Table: maximum gap near the Fermi level, distance to the site's neighbours, substitution energy and change in volume per atom of gold-doped crystals

Calculated maximum gap near the Fermi level, distance to the site's neighbours, substitution energy and change in volume per atom for 10 gold-doped crystals are tabulated here. Method: PBEsol, program: unnamed code.

\begin{tabular}{lrrrrrr}
\hline
crystal & crystal structure & defect & max. gap near the Fermi level (eV) & mean distance to neighbours (Å) & substitution energy (eV) & change in volume (\%) \\
\hline
SrTiO3 & I4/mcm & Au-doped, cell of 40 atoms & 0.71 & 2.0382 & 10.745 & 1.3 \\
HfSiO4 & I4\_1/amd & Au-doped, cell of 48 atoms & 3.71 & 2.2755 & 14.161 & 0.0 \\
MgCdSiSnO6 & R3 & Au-doped, cell of 40 atoms & 0.81 & 2.3103 & 7.879 & 3.2 \\
CdCuAgSiS4 & I-4 & Au-doped, cell of 32 atoms & 0.82 & 2.4723 & 1.628 & -0.8 \\
Mg2AsI & P3m1 & Au-doped, −0.75\% biaxial strain in the (0001) plane, cell of 36 atoms & 0.44 & 2.5226 & 1.607 & -0.1 \\
Bi2SeO2 & I4/mmm & Au-doped, cell of 25 atoms & 0.60 & 2.5460 & 2.634 & 5.3 \\
ZnCd3Te2S2 & Cmm2 & Au-doped, cell of 32 atoms & 0.36 & 2.5932 & 1.789 & 0.3 \\
MgZn2Hg2Te5 & I-4m2 & Au-doped, cell of 50 atoms & 0.26 & 2.7080 & 2.155 & -0.7 \\
AgCl & rock salt & Au-doped, cell of 32 atoms & 0.35 & 2.7762 & 1.113 & 1.2 \\
PbTe & rock salt & Au-doped, cell of 32 atoms & 0.39 & 3.0110 & 1.711 & -2.4 \\
\hline
\end{tabular}

The distance to the site's neighbours tends to fall as the maximum gap near the Fermi level rises, with some exceptions. Au-doped CdCuAgSiS4 and Au-doped SrTiO3 run against this: Au-doped CdCuAgSiS4 has the larger maximum gap near the Fermi level (0.82 eV against 0.71 eV), yet its distance to the site's neighbours is larger, 2.4723 Å against 2.0382 Å. The 3 crystals that contain silicon have a mean maximum gap near the Fermi level of 1.78 eV. The others average 0.44 eV. Neutral defects only, with the pure elements as the source and sink of atoms.